Below are calculated degrees of spin polarisation near the Fermi level for 8 crystals of space group R3. The method throughout is PBE, and the code is VASP. No calculation is needed for the mean atomic mass: it follows from the chemical formula.

```
crystal	mean atomic mass (u)	degree of spin polarisation (%)
MnSnSe3	82.11	11.4
MnSnTe3	111.29	32.2
MnSnS3	53.97	71.8
ScTi2BiO6	44.57	93.4
Ti2FeRuO6	34.86	97.4
ZnCuSn2O6	46.23	99.6
ZnCuGe2O6	37.02	100.0
MnFeSb2O6	45.03	100.0
```

For MnSnS3 71.8 %, MnSnSe3 11.4 %, MnSnTe3 32.2 %, where one element steps down its group, the degree of spin polarisation near the Fermi level follows no single direction. Where the mean atomic mass is higher, the degree of spin polarisation near the Fermi level is usually lower. An exception to watch for is MnFeSb2O6. Its mean atomic mass of 45.03 u is above the 34.86 u of Ti2FeRuO6, and still its degree of spin polarisation near the Fermi level (100.0 %) is higher than that of Ti2FeRuO6 (97.4 %). If we take only the 5 crystals that contain oxygen, the degree of spin polarisation near the Fermi level averages 98.1 %. Over the remaining crystals it averages 38.5 %.